The following table gathers calculated values of the defect formation energy and maximum shift of a host atom for 13 boron interstitials. All of them come from PET-MAD-S 1.6 calculations carried out in UPET.

| crystal | crystal structure | defect | defect formation energy (eV) | max. shift of a host atom (Å) |
|---|---|---|---|---|
| Pt | fcc | B interstitial, cell of 28 atoms | −0.725 | 0.086 |
| ThSb2 | Cmme | B interstitial, +1.5% biaxial strain in the (110) plane, cell of 25 atoms | 1.533 | 0.086 |
| NbN | WC type | B interstitial, cell of 37 atoms | 3.848 | 0.117 |
| Zr3N2 | R-3c | B interstitial, cell of 31 atoms | −0.271 | 0.126 |
| LiHg3 | P6_3/mmc | B interstitial, +1.2% biaxial strain in the (0001) plane, cell of 25 atoms | 2.516 | 0.158 |
| ZrAs | P6_3/mmc | B interstitial, cell of 33 atoms | 1.708 | 0.188 |
| MoN | P6_3/mmc | B interstitial, cell of 33 atoms | 3.304 | 0.201 |
| MgAl2 | Cmmm | B interstitial, cell of 37 atoms | 0.792 | 0.207 |
| TaAl2C2 | P6_3/mmc | B interstitial, cell of 41 atoms | 1.238 | 0.213 |
| ZrTi3Si4 | Pm | B interstitial, cell of 33 atoms | 0.876 | 0.276 |
| CoSi | P2_13 | B interstitial, cell of 33 atoms | 3.066 | 0.295 |
| ThAlRh | P-62m | B interstitial, cell of 28 atoms | 1.375 | 0.489 |
| ZrN | rock salt | B interstitial, cell of 33 atoms | 3.494 | 1.447 |

No clear connection between the defect formation energy and the maximum shift of a host atom emerges from these data.